Data for crystals of space group I4/m: density of states near the Fermi level and volume per atom

For each of 10 crystals of space group I4/m, the table gives the density of states near the Fermi level and volume per atom as calculated with PBEsol in Quantum ESPRESSO.

```
crystal	DOS within 0.2 eV of the Fermi level (states/eV per atom)	volume per atom (Å³)
Sr2NiReO6	0.47	11.969
CuWPb2Se6	0.70	23.055
Cd4HgO5	0.17	13.257
TiAu4	0.69	16.485
Nb4N5	0.21	11.015
CuWPb2O6	0.29	12.589
Sb4N5	0.27	14.889
CuWPb2S6	0.57	20.063
TiMoPb2O6	0.39	12.290
Ta4N5	0.17	10.988
```

The volume per atom ranges from 10.988 Å³ for Ta4N5 to 23.055 Å³ for CuWPb2Se6. Crystals with a larger volume per atom tend to have a higher density of states near the Fermi level. An exception is Cd4HgO5: its volume per atom is larger than that of Sr2NiReO6 (13.257 Å³ against 11.969 Å³), yet its density of states near the Fermi level is lower (0.17 states/eV per atom against 0.47 states/eV per atom). Replacing one element by the next heavier member of its group raises the volume per atom each time (CuWPb2O6 12.589 Å³, CuWPb2S6 20.063 Å³, CuWPb2Se6 23.055 Å³). For the 3 members that contain tungsten, the mean volume per atom is 18.569 Å³. For all other members it is 12.985 Å³.